## A survey of elastic constant C12, lattice parameter a and minimum direct gap in crystals of space group R3 that contain oxygen

Calculations with PBE in CP2K supplied the elastic constant C12, lattice parameter a and minimum direct gap for the 7 crystals of space group R3 that contain oxygen listed here.

| crystal | C12 (GPa) | a (Å) | minimum direct gap (eV) |
|---|---|---|---|
| Ti2AlCuO6 | 171.1 | 5.06 | 1.0 |
| TiZn2GeO6 | 147.4 | 5.13 | 2.8 |
| HfZn2GeO6 | 145.9 | 5.20 | 2.8 |
| GaIn2BiO6 | 125.8 | 5.61 | 2.3 |
| Mg2ZrGeO6 | 122.5 | 5.25 | 3.6 |
| MgCdSn2O6 | 109.3 | 5.50 | 1.5 |
| ScInO3 | 107.3 | 5.51 | 2.9 |

The highest elastic constant C12 in the table belongs to Ti2AlCuO6 (171.1 GPa), the lowest to ScInO3 (107.3 GPa). The table points to an inverse tendency: the elastic constant C12 mostly declines as the lattice parameter a grows. The trend fails for GaIn2BiO6 against MgCdSn2O6: GaIn2BiO6 leads in lattice parameter a (5.61 Å against 5.50 Å), but its elastic constant C12 is higher (125.8 GPa against 109.3 GPa).